# Longitudinal speed of sound, shear modulus and elastic constant C11 across crystals that contain antimony

The table lists longitudinal speed of sound, shear modulus and elastic constant C11 for 8 crystals that contain antimony. All values were calculated with PBE in the unnamed plane-wave code.

```
crystal,structure,longitudinal speed of sound (km/s),shear modulus (GPa),C11 (GPa)
Sr2GaSbO6,P4/mmm,6.56,88.83,282.65
AgSbO3,Fd-3m,5.61,61.16,193.94
NaSbO3,R-3,5.00,34.40,193.12
Li2MgSb,P4/mmm,4.73,29.67,92.58
Al5GaSb6,P31m,4.49,28.50,90.54
AlIn2Sb2P,P3m1,4.07,24.37,81.51
In4SbAsP2,R3m,4.01,24.04,84.09
GaIn2SbAs2,P3m1,3.87,24.88,81.96
```

There is a tendency here. A higher longitudinal speed of sound mostly means a higher elastic constant C11. The tendency does not hold for AlIn2Sb2P and In4SbAsP2. The longitudinal speed of sound is 4.07 km/s for AlIn2Sb2P and 4.01 km/s for In4SbAsP2. The elastic constant C11 is 81.51 GPa for AlIn2Sb2P and 84.09 GPa for In4SbAsP2, so lower for AlIn2Sb2P. The longitudinal speed of sound ranges from 3.87 km/s for GaIn2SbAs2 to 6.56 km/s for Sr2GaSbO6.